### Calculated electron affinity, ionisation energy and band gap for films that contain lead

For 7 films that contain lead we now have electron affinity, ionisation energy and band gap, calculated at the HSE06 level in VASP. They are all in the table. Structures come from an earlier relaxation with PBEsol.

| crystal | crystal structure | film | electron affinity (eV) | ionisation energy (eV) | band gap (eV) |
|---|---|---|---|---|---|
| CdPb3S4(11-20) | R-3m | 8.2 Å | 3.066 | 5.3 | 2.202 |
| Pb2SeS(11-20) | P3m1 | 8.4 Å | 3.429 | 4.8 | 1.331 |
| Pb4Se3S(110) | P4/mmm | 15.1 Å | 3.498 | 4.7 | 1.157 |
| SnPb2Se3(11-20) | P-3m1 | 8.5 Å | 3.506 | 4.8 | 1.263 |
| SnPbTe2(11-20) | R-3m | 9.0 Å | 3.770 | 4.8 | 1.065 |
| SnPb2Te2Se(10-10) | P-3m1 | 15.4 Å | 3.820 | 4.6 | 0.759 |
| Sn2PbSe2S(10-10) | P-3m1 | 3.6 Å | 4.099 | 4.8 | 0.696 |

There is a general tendency for a larger electron affinity to come with a smaller band gap. SnPb2Se3(11-20) and Pb4Se3S(110) don't fit this. The electron affinity of SnPb2Se3(11-20) is larger (3.506 eV vs. 3.498 eV), but its band gap of 1.263 eV is larger than the 1.157 eV of Pb4Se3S(110). The band gap runs from 0.696 eV for Sn2PbSe2S(10-10) up to 2.202 eV for CdPb3S4(11-20). Mean band gap: 0.946 eV for the 4 crystals that contain tin, 1.563 eV for all others.